For 14 crystals of space group R-3m, the transverse speed of sound and elastic constant C33 were computed at the SevenNet-l3i5 level in SevenNet 0.13.0 and are listed here.

| crystal | transverse speed of sound (km/s) | C33 (GPa) |
|---|---|---|
| Hg6Sb3As | 0.648 | 51.1 |
| GeSb2Te2Se2 | 1.407 | 61.3 |
| La2HC | 2.081 | 76.3 |
| YAgF4 | 1.977 | 81.6 |
| Pd3Bi2O2 | 1.503 | 107.5 |
| InCu2N | 1.348 | 120.1 |
| Ni3Au | 2.151 | 261.2 |
| Zr2CO | 3.408 | 265.9 |
| Nb3N2 | 2.880 | 294.0 |
| ZrNbO4 | 3.325 | 309.5 |
| Al2Co3Cu3 | 2.328 | 316.6 |
| CuScO2 | 2.972 | 369.6 |
| Hf5CN4 | 3.067 | 394.7 |
| Co3Ru4 | 2.913 | 460.1 |

At the top of the range for elastic constant C33 was Co3Ru4 with 460.1 GPa. At the bottom was Hg6Sb3As with 51.1 GPa. As a tendency, a higher elastic constant C33 went with a higher transverse speed of sound in this table. The trend did not hold for Co3Ru4 and Zr2CO: Co3Ru4 had the higher elastic constant C33 (460.1 GPa, against 265.9 GPa for Zr2CO), but its transverse speed of sound, 2.913 km/s, was lower than that of Zr2CO, 3.408 km/s. Ni3Au and Zr2CO had nearly the same elastic constant C33 (261.2 GPa and 265.9 GPa) but clearly different transverse speeds of sound (2.151 km/s and 3.408 km/s).